### Calculated band gaps of crystals that contain tellurium

For 10 crystals that contain tellurium, the band gaps were calculated with LDA, using GPAW. The results are gathered in the table below. These calculations start from structures that had been relaxed with rev-vdW-DF2, not with the method used for the values themselves. We should keep in mind that the mean atomic mass is taken from the formula. It is not a calculated result.

\begin{tabular}{lrrr}
\hline
crystal & structure & mean atomic mass (u) & band gap (eV) \\
\hline
MoTeSe & Pm & 100.84 & 0.615 \\
MoTeSe & Pmmn & 100.84 & 0.715 \\
WSnTe4 & P3m1 & 135.49 & 0.000 \\
Mo2TeSeS2 & P3m1 & 77.10 & 0.321 \\
W2TeSe3 & P3m1 & 122.03 & 0.818 \\
HfSnTe4 & P2/m & 134.60 & 0.000 \\
GaSbTeSe2 & Cm & 95.41 & 0.000 \\
Ti3WTe6Se2 & P3m1 & 104.25 & 0.000 \\
Mo2Te3Se & P3m1 & 108.95 & 0.547 \\
SnBi2Sb2Te7 & P3m1 & 139.45 & 0.164 \\
\hline
\end{tabular}

The 4 crystals that contain molybdenum have a mean band gap of 0.549 eV, while the others average 0.164 eV. Knowing the band gap of a crystal here tells us little about its mean atomic mass.